Below are the band gaps of 18 crystals of two elements. They were calculated with PBE0. The program was VASP. Mean atomic mass comes directly from the formula. The calculations do not produce it.

| crystal | structure | band gap (eV) | mean atomic mass (u) |
|---|---|---|---|
| KBr | rock salt | 6.3 | 59.5 |
| InP | zinc blende | 2.1 | 72.9 |
| KI | CsCl type | 5.0 | 83.0 |
| SiC | rock salt | 0.6 | 20.0 |
| PbO | zinc blende | 1.8 | 111.6 |
| ScAl3 | Cu3Au type | 0.0 | 31.5 |
| AgI | zinc blende | 3.2 | 117.4 |
| KBr | R3m | 6.2 | 59.5 |
| LiF | rock salt | 12.4 | 13.0 |
| KI | NiAs type | 5.5 | 83.0 |
| KI | zinc blende | 5.6 | 83.0 |
| KCl | zinc blende | 6.8 | 37.3 |
| SrTe | rock salt | 3.2 | 107.6 |
| GaSe | P6_3/mmc | 2.4 | 74.3 |
| AgI | wurtzite | 3.2 | 117.4 |
| CdS | wurtzite | 2.9 | 72.2 |
| TiAl | WC type | 0.0 | 37.4 |
| AgRh | WC type | 0.0 | 105.4 |

In this table, the band gap and the mean atomic mass show no clear relation. Of the crystals in the table, 6 contain potassium. For these, the band gap averages 5.9 eV. For the rest, it averages 2.6 eV.